### Formation energy and mean nearest-neighbour distance of crystals that contain tungsten

The table lists the formation energy and mean nearest-neighbour distance of 15 crystals that contain tungsten, calculated with rVV10 in the unnamed code. Mean atomic masses are taken from the formula and were not calculated.

```
crystal              formation energy (eV/atom)  mean nearest-neighbour distance (Å)  mean atomic mass (u)
PtWTe4 (P2/m)                            0.0150                               2.7544                   148
W2Mo2Te7Se (Pm)                         -0.1193                               2.7606                   128
ZrWMo2Te8 (Pm)                          -0.2228                               2.8060                   124
NbW3Te4Se4 (P3m1)                       -0.2753                               2.6604                   123
ReWTe2S2 (P3m1)                         -0.1790                               2.5482                   115
TaWSe3S (P3m1)                          -0.6727                               2.5608                   106
Nb2W2Te4SeS3 (P3m1)                     -0.4918                               2.6102                   103
Nb2WTe2Se2S2 (P3m1)                     -0.5870                               2.6335                    94
TiWTe2S2 (P3m1)                         -0.6461                               2.5660                    92
WSnTeS3 (P2_1/m)                        -0.3188                               2.5373                    88
W3MoSe2S6 (P3m1)                        -0.8072                               2.4625                    83
ReW2MoS8 (P3m1)                         -0.7769                               2.4355                    76
WSnS4 (P3m1)                            -0.4644                               2.5271                    72
TaWO4 (P-6m2)                           -2.1952                               2.0820                    71
WTe3O12 (Pmm2)                          -0.9974                               1.8970                    47
```

The highest formation energy belongs to PtWTe4, the lowest to TaWO4. Where the mean atomic mass is higher, the formation energy is mostly higher as well.

One exception: TaWSe3S has a higher mean atomic mass than WSnTeS3 (106 u against 88 u), while its formation energy is lower (-0.6727 eV/atom against -0.3188 eV/atom). TiWTe2S2 and WSnS4 also deviate. The mean atomic mass of TiWTe2S2 is higher (92 u against 72 u), but its formation energy, -0.6461 eV/atom, is lower than the -0.4644 eV/atom of WSnS4. Averaged over the 10 crystals that contain tellurium, the formation energy is -0.3822 eV/atom. The remaining crystals average -0.9833 eV/atom. WSnS4 and TaWO4 have nearly the same mean atomic mass (72 u and 71 u) but clearly different formation energy: -0.4644 eV/atom against -2.1952 eV/atom.